The table below lists the Fermi velocity and lattice parameter c of 9 crystals of the CdI2 type, all calculated with BEEF-vdW in VASP.

```
crystal  mean Fermi velocity (×10⁵ m/s)  c (Å)
Se2C                                5.7  6.305
SiTe2                               5.1  6.992
Cu2Ir                               4.0  6.436
Cu2Rh                               3.5  6.413
Hf2N                                3.0  5.182
CoNi2                               2.9  6.137
Ni2Pt                               2.8  6.297
Zr2N                                2.5  5.270
Ti2N                                2.1  4.796
```

The largest lattice parameter c belongs to SiTe2 (6.992 Å), while Ti2N has the smallest (4.796 Å). Crystals with a higher Fermi velocity tend to have a larger lattice parameter c as well. Compare Se2C and Cu2Ir: the Fermi velocity is higher for Se2C (5.7 ×10⁵ m/s, against 4.0 ×10⁵ m/s), while the lattice parameter c is smaller (6.305 Å, against 6.436 Å). In the series Ti2N 4.796 Å, Zr2N 5.270 Å, Hf2N 5.182 Å, only one element changes, moving down a group of the periodic table, but the lattice parameter c does not rise or fall consistently. Of the crystals in the table, 3 contain nitrogen. Their mean lattice parameter c is 5.083 Å, against 6.430 Å for the others.